For 7 hafnium-doped crystals that contain oxygen, the gap between filled and empty levels and change in volume per atom were computed with PBEsol in GPAW, and the results appear in the table.

| crystal | crystal structure | defect | gap between filled and empty levels (eV) | change in volume (%) |
|---|---|---|---|---|
| GeO2 | P4_2/mnm | Hf-doped, cell of 24 atoms | 1.565 | 4.42 |
| ZrO2 | P4_2/nmc | Hf-doped, cell of 24 atoms | 4.051 | −0.12 |
| YVO4 | I4_1/amd | Hf-doped, cell of 36 atoms | 0.000 | 2.71 |
| BaSrScTaO6 | F-43m | Hf-doped, cell of 40 atoms | 0.000 | 0.50 |
| TiSi2O6 | C222 | Hf-doped, cell of 36 atoms | 4.231 | 1.80 |
| GeSnO4 | Cmmm | Hf-doped, cell of 24 atoms | 1.309 | 3.82 |
| NaScO2 | R-3m | Hf-doped, cell of 28 atoms | 0.000 | 0.64 |

Knowing the gap between filled and empty levels of a crystal here said little about its change in volume per atom.